**Defect formation energy, maximum atomic spin moment and gap between filled and empty levels for aluminium vacancies in crystals that contain oxygen**

Calculations with r2SCAN in VASP 6.6.1 supplied the defect formation energy, maximum atomic spin moment and gap between filled and empty levels shown here for 11 aluminium vacancies in crystals that contain oxygen.

\begin{tabular}{lrrrrr}
\hline
crystal & crystal structure & defect & defect formation energy (eV) & max. spin moment of an atom (μB) & gap between filled and empty levels (eV) \\
\hline
LaAlO3 & I4/mcm & Al vacancy, cell of 39 atoms & 13.29 & 0.222 & 0.00 \\
Y2ScAlO6 & R-3 & Al vacancy, cell of 39 atoms & 13.16 & 0.315 & 0.00 \\
Mg2Al3GaO8 & R-3m & Al vacancy, cell of 27 atoms & 12.56 & 0.475 & 0.00 \\
ScAl2GaO6 & R3 & Al vacancy (site 1 of 2), cell of 39 atoms & 12.89 & 0.507 & 0.13 \\
AlGa3O6 & R3 & Al vacancy, cell of 39 atoms & 13.11 & 0.509 & 0.19 \\
Al2O3 & R3m & Al vacancy (5-fold site), cell of 34 atoms & 3.91 & 0.520 & 0.00 \\
ScAlO3 & R32 & Al vacancy, cell of 39 atoms & 12.65 & 0.591 & 0.17 \\
HfTiAl4O10 & Amm2 & Al vacancy (site 1 of 2), cell of 47 atoms & 12.59 & 0.645 & 0.82 \\
Al4GeO8 & C2/m & Al vacancy (4-fold site), cell of 25 atoms & 12.77 & 0.680 & 0.59 \\
TaAlO4 & C2/m & Al vacancy, cell of 35 atoms & 13.75 & 0.695 & 0.57 \\
Na7Al3O8 & P-1 & Al vacancy (site 3 of 3), cell of 35 atoms & 12.15 & 0.728 & 0.22 \\
\hline
\end{tabular}

Across the table, gap between filled and empty levels mostly increases along with maximum atomic spin moment, so a larger maximum atomic spin moment tends to mean a larger gap between filled and empty levels. Consider the Al vacancy in Na7Al3O8 and the Al vacancy in HfTiAl4O10. Although the maximum atomic spin moment of the Al vacancy in Na7Al3O8 is larger (0.728 μB against 0.645 μB), its gap between filled and empty levels is smaller: 0.22 eV against 0.82 eV.

Defect energies here are for neutral defects, with atoms exchanged with the pure elements.